**Mean nearest-neighbour distance, formation energy and band gap across crystals that contain magnesium**

Using VASP and PBE, the mean nearest-neighbour distance, formation energy and band gap were calculated for 15 crystals that contain magnesium, as listed in the table below.

| crystal | structure | mean nearest-neighbour distance (Å) | formation energy (eV/atom) | band gap (eV) |
|---|---|---|---|---|
| CsRbMg2I6 | P-6m2 | 3.1869 | -1.37 | 3.09 |
| MgAl4CdS8 | F-43m | 2.4465 | -1.07 | 2.55 |
| Mg2ZrTiO6 | I4/m | 2.0254 | -2.75 | 2.52 |
| MgZnSeS | Pmm2 | 2.4357 | -1.03 | 1.97 |
| Mg3CdSe4 | P-43m | 2.6065 | -1.09 | 1.93 |
| MgIn2O4 | spinel | 2.0958 | -1.89 | 1.83 |
| Mg3Zn5O8 | Pm | 1.9691 | -1.88 | 1.53 |
| Mg2Cd2Te3Se | Pmm2 | 2.7318 | -0.72 | 1.18 |
| MgTiCu2Te4 | I-4 | 2.6401 | -0.40 | 0.54 |
| Ba2Ca2LiMg3Zn4 | Pm | 3.0644 | -0.12 | 0.00 |
| MgZn2Cu2O5 | R3m | 1.9725 | -1.24 | 0.00 |
| MgCd7O8 | P3m1 | 2.1812 | -1.20 | 0.00 |
| SrMg2 | cubic Laves | 3.4026 | -0.10 | 0.00 |
| Ba2Mg3ZrHfCo2 | Pm | 2.8280 | 0.12 | 0.00 |
| Y2MgNiCu | Cmmm | 2.7675 | -0.33 | 0.00 |

Of all the crystals listed, SrMg2 comes out with the largest mean nearest-neighbour distance (3.4026 Å), while Mg3Zn5O8 has the smallest (1.9691 Å). A higher formation energy tends to come with a larger mean nearest-neighbour distance in this table. It does not hold for MgZnSeS and CsRbMg2I6. Here the crystal with the higher formation energy, MgZnSeS (-1.03 eV/atom against -1.37 eV/atom), is also the one whose mean nearest-neighbour distance is smaller (2.4357 Å against 3.1869 Å).